For 19 copper-doped crystals I calculated the substitution energy, change in volume per atom and distance to the site's neighbours with MACE-MPA-0, running the calculations in MACE. The results are in the table that follows.

\begin{tabular}{lrrrrr}
\hline
crystal & crystal structure & defect & substitution energy (eV) & change in volume (\%) & mean distance to neighbours (Å) \\
\hline
SrIr2 & cubic Laves & Cu-doped, cell of 24 atoms & -0.142 & -0.04 & 2.7689 \\
La2AgAuSb4 & P-4m2 & Cu-doped, cell of 32 atoms & 0.183 & -0.71 & 3.1629 \\
Li2CoCl4 & Cmmm & Cu-doped, cell of 28 atoms & 0.213 & -0.41 & 2.4878 \\
Ag3BrCl2 & Immm & Cu-doped, cell of 30 atoms & 0.235 & 2.12 & 2.8758 \\
FeNiPt2 & P4/mmm & Cu-doped, cell of 32 atoms & 0.265 & -0.21 & 2.7044 \\
Li4Mg3Cd & R-3m & Cu-doped, cell of 32 atoms & 0.329 & -2.85 & 2.7996 \\
Al2Ni3 & P4/mmm & Cu-doped, cell of 40 atoms & 0.338 & 0.28 & 2.6369 \\
Mg2Si & antifluorite & Cu-doped, cell of 48 atoms & 0.579 & -1.08 & 2.6675 \\
FeIr4 & I4/m & Cu-doped, cell of 30 atoms & 0.750 & -0.03 & 2.7176 \\
Sc2CdS4 & spinel & Cu-doped, cell of 28 atoms & 0.875 & -2.54 & 2.3921 \\
Mg4ZrN4 & P-43m & Cu-doped, cell of 36 atoms & 0.996 & -0.30 & 2.1966 \\
CoNi3Si8 & P4/mmm & Cu-doped, cell of 48 atoms & 1.974 & 0.75 & 2.4165 \\
CrMo3N4 & P-6m2 & Cu-doped, cell of 32 atoms & 2.064 & 0.61 & 2.1590 \\
MgS & P6\_3mc & Cu-doped, cell of 32 atoms & 2.911 & -0.46 & 2.3757 \\
NbN & WC type & Cu-doped, cell of 36 atoms & 3.295 & -0.33 & 2.2934 \\
SiC & P3m1 & Cu-doped, cell of 70 atoms & 3.507 & 0.45 & 2.0337 \\
Mg4SiGeO8 & Ima2 & Cu-doped, cell of 28 atoms & 4.929 & 0.53 & 2.1291 \\
MgF2 & Imma & Cu-doped, cell of 24 atoms & 6.325 & -0.93 & 2.0456 \\
CaMgF4 & I4\_1md & Cu-doped, cell of 24 atoms & 7.261 & -3.66 & 2.1170 \\
\hline
\end{tabular}

Crystals with a higher substitution energy mostly have a smaller distance to the site's neighbours. Compare Cu-doped FeIr4 with Cu-doped Li2CoCl4. Although Cu-doped FeIr4 has the higher substitution energy, 0.750 eV against 0.213 eV, its distance to the site's neighbours of 2.7176 Å is larger than that of Cu-doped Li2CoCl4, 2.4878 Å. The 3 crystals that contain nitrogen have a mean distance to the site's neighbours of 2.2163 Å, the others one of 2.5207 Å. The defect energies assume that atoms are exchanged with the pure elements, and the defects carry no charge.